### Lattice parameters c of crystals with the wurtzite structure

Calculations with rVV10, run in Quantum ESPRESSO, supplied the lattice parameters c of the 14 crystals with the wurtzite structure collected in the table below. Unlike the other columns, the mean atomic mass needs no calculation of this kind, since it comes straight from the formula.

```
crystal	c (Å)	mean atomic mass (u)
BN	4.247	12
SiC	5.111	20
GaN	5.275	42
GaP	6.417	50
AlAs	6.693	51
MoN	6.270	55
InN	5.834	64
ZnSe	6.683	72
GaAs	6.694	72
CdSe	7.162	96
GaSb	7.238	96
WN	6.526	99
GeTe	6.325	100
HgSe	7.284	140
```

At one end of the range stands HgSe, whose lattice parameter c of 7.284 Å is the largest here. At the other end is BN, with 4.247 Å. In most cases, the crystals with the larger lattice parameter c are also the ones with the higher mean atomic mass. The trend does not always hold. GaAs has a larger lattice parameter c than GeTe (6.694 Å against 6.325 Å), yet its mean atomic mass is lower: 72 u compared with 100 u.